Computed formation energy, band gap, volume per atom and density across crystals of space group P6_3mc

Below are 7 crystals of space group P6_3mc with their formation energy, band gap, volume per atom and density, as calculated using Quantum ESPRESSO with rev-vdW-DF2.

```
crystal  formation energy (eV/atom)  band gap (eV)  volume per atom (Å³)  density (g/cm³)
Si4GeC3                        0.03           0.00                 13.10              3.5
ReTeS                         −0.06           0.00                 20.75              9.2
GePb4C3                        1.25           0.00                 21.95              8.9
MgIn2S4                       −0.86           0.48                 23.80              3.8
GaInSeS                       −0.57           0.65                 25.83              4.8
PbS                           −0.60           0.23                 26.89              7.4
LaTeCl                        −1.96           2.15                 33.38              5.0
```

Of all entries, LaTeCl has the largest volume per atom at 33.38 Å³, while Si4GeC3 has the smallest at 13.10 Å³. Crystals with a larger band gap mostly have a larger volume per atom as well, though not in every case. Compare MgIn2S4 with PbS. The band gap of MgIn2S4 is larger (0.48 eV against 0.23 eV), yet its volume per atom (23.80 Å³) is smaller than that of PbS (26.89 Å³).